We list 9 crystals of four elements in the table below. Each row shows the volume per atom, shear modulus and Poisson's ratio of one crystal. These values were computed with r2SCAN in the unnamed plane-wave code.

```
crystal	structure	volume per atom (Å³)	shear modulus (GPa)	Poisson's ratio
KNa2CuO2	I4mm	16.8	7.29	0.42
TiAlRuW	F-43m	15.0	60.43	0.37
La4Pt4BiSb3	P-43m	26.9	29.73	0.35
Sc2FeGe2Sn4	I4/mmm	21.2	30.71	0.33
Sc4PdPt3Sb4	P-43m	21.3	57.81	0.29
Al3GaIn2N6	P31m	12.2	93.82	0.28
HfTiNi2Sn2	Pmn2_1	18.0	80.87	0.25
Li2NbVO6	R-3	9.8	111.22	0.21
VMoSi2Ge2	Aem2	13.9	147.29	0.18
```

- No crystal in the table has a shear modulus above that of VMoSi2Ge2, which is 147.29 GPa. None has a shear modulus below that of KNa2CuO2, which is 7.29 GPa.
- Crystals with a higher shear modulus mostly have a lower Poisson's ratio.
- TiAlRuW and Sc2FeGe2Sn4 go against this tendency. The shear modulus of TiAlRuW is higher, at 60.43 GPa against 30.71 GPa. Yet its Poisson's ratio is higher, at 0.37 against 0.33.